## Transverse speed of sound and longitudinal speed of sound of crystals of space group R-3m

We calculated the transverse speed of sound and longitudinal speed of sound of 17 crystals of space group R-3m with PET-OMat-S, using UPET 0.3.1. The results are given in the table. The mean atomic mass follows directly from the formula and was not calculated.

```
crystal     transverse speed of sound (km/s)  longitudinal speed of sound (km/s)  mean atomic mass (u)
LuTlTe2                                 1.55                               2.695                 158.6
Hg2SeS                                  1.50                               3.072                 128.1
Y4InAgHg2                               1.63                               3.313                 122.4
Zr2Rh3Mo                                2.68                               5.442                  97.9
Ta4NbC5                                 3.68                               6.486                  87.7
Rh4SiAs                                 2.62                               5.439                  85.8
ZrHf3N4                                 3.34                               5.960                  85.3
Nb2Ni3Ag                                2.73                               5.430                  78.3
SrHfN2                                  3.61                               5.936                  73.5
CoCu4                                   2.51                               5.031                  62.6
Mg4SnSe3S2                              2.97                               5.184                  51.7
Mn5Si2                                  3.86                               6.798                  47.3
Zr3V2CN4                                4.43                               7.822                  44.4
Y2ScGaN4                                3.31                               6.636                  43.6
K4CuP2                                  2.07                               3.796                  40.3
Ti2SiN                                  2.97                               6.931                  34.5
SiC5N8                                  6.70                              11.529                  14.3
```

SiC5N8 has the highest longitudinal speed of sound, at 11.529 km/s, and LuTlTe2 the lowest, at 2.695 km/s. Crystals with a higher transverse speed of sound mostly have a higher longitudinal speed of sound as well. SrHfN2 and Ti2SiN go against this tendency. The transverse speed of sound of SrHfN2 is higher (3.61 km/s against 2.97 km/s), yet its longitudinal speed of sound is lower (5.936 km/s against 6.931 km/s). For the 3 crystals that contain carbon, the mean longitudinal speed of sound is 8.612 km/s, against 5.119 km/s for the rest.